## Calculated maximum gap near the Fermi level and change in volume per atom for point defects in crystals that contain silver

The following 11 point defects in crystals that contain silver were calculated with GFN1-xTB. The program was tblite 0.8.0. The table shows their maximum gap near the Fermi level and change in volume per atom.

```
crystal   crystal structure                                              defect  max. gap near the Fermi level (eV)  change in volume (%)
Ag4Br3Cl              Pm-3m                          Pb-doped, cell of 32 atoms                                1.90                  1.59
CuAgHgI4               P222                          Sb-doped, cell of 28 atoms                                2.17                  1.43
AgI             zinc blende                          Na-doped, cell of 32 atoms                                2.74                  0.66
Ag2BrCl                R-3m  12.5% Zn, −1.5% biaxial strain in the (0001) plane                                1.16                  0.47
CuAg3Cl4              P-43m                          Zn-doped, cell of 32 atoms                                1.85                  0.47
Ag3Br2Cl              P-3m1                          Zn-doped, cell of 24 atoms                                1.17                  0.43
MgAg6Cl8              Fm-3m                          Se-doped, cell of 30 atoms                                1.40                 −0.29
AgBr               wurtzite                          Cl-doped, cell of 48 atoms                                2.61                 −0.53
ZnAg2I4              Pmn2_1                          Li-doped, cell of 28 atoms                                2.88                 −2.23
AgCl              rock salt                                            12.5% Mg                                1.80                 −2.53
Cu5AgI6                  Pm                                            16.7% Te                                2.51                 −3.00
```

For these crystals, the change in volume per atom and the maximum gap near the Fermi level appear to be unrelated. Among these crystals, the change in volume per atom of Pb-doped Ag4Br3Cl is largest, namely 1.59 %. That of Cu5AgI6 with 16.7% Te is smallest, namely −3.00 %.